**Crystals that contain selenium: minimum direct gaps**

For 17 crystals that contain selenium, the table gives the minimum direct gaps as calculated with rSCAN in GPAW 26.7.0. We relax the crystal structures with r2SCAN+D3(BJ) before these calculations. We take the mean atomic mass from the formula, not from the calculations.

| crystal | minimum direct gap (eV) | mean atomic mass (u) |
|---|---|---|
| Al2SeS (P-3m1) | 2.710 | 41.2 |
| Ga2SeS (P-3m1) | 1.795 | 62.6 |
| Al2TeSe (R3m) | 1.788 | 65.1 |
| Ga2SeS (R3m) | 1.735 | 62.6 |
| Al2TeSe (P-6m2) | 1.624 | 65.1 |
| GaInSeS (R3m) | 1.276 | 73.9 |
| In2SeS (P-3m1) | 1.011 | 85.2 |
| CdSe (zinc blende) | 1.010 | 95.7 |
| Ga2TeSe (R3m) | 0.881 | 86.5 |
| ZrHfSe4 (P2/c) | 0.870 | 97.6 |
| Ga3SbTe4Se2 (Pm) | 0.820 | 99.9 |
| Sc3SbTe4Se2 (Pm) | 0.818 | 92.5 |
| In2TeSe (Cm) | 0.670 | 109.1 |
| Bi2Se3 (R-3m) | 0.587 | 131.0 |
| In2TeSe (R3m) | 0.527 | 109.1 |
| SbAs3Te4Se2 (Pm) | 0.463 | 101.5 |
| WMoTe2Se2 (P-6m2) | 0.371 | 115.5 |

In most cases, a higher mean atomic mass goes together with a smaller minimum direct gap. Compare ZrHfSe4 with Sc3SbTe4Se2: ZrHfSe4 has the higher mean atomic mass, 97.6 u against 92.5 u, while its minimum direct gap of 0.870 eV is larger than the 0.818 eV of Sc3SbTe4Se2. For minimum direct gap, the values run between 0.371 eV for WMoTe2Se2 and 2.710 eV for Al2SeS.

These results say nothing about whether every crystal here can actually be made. Some exist only on paper.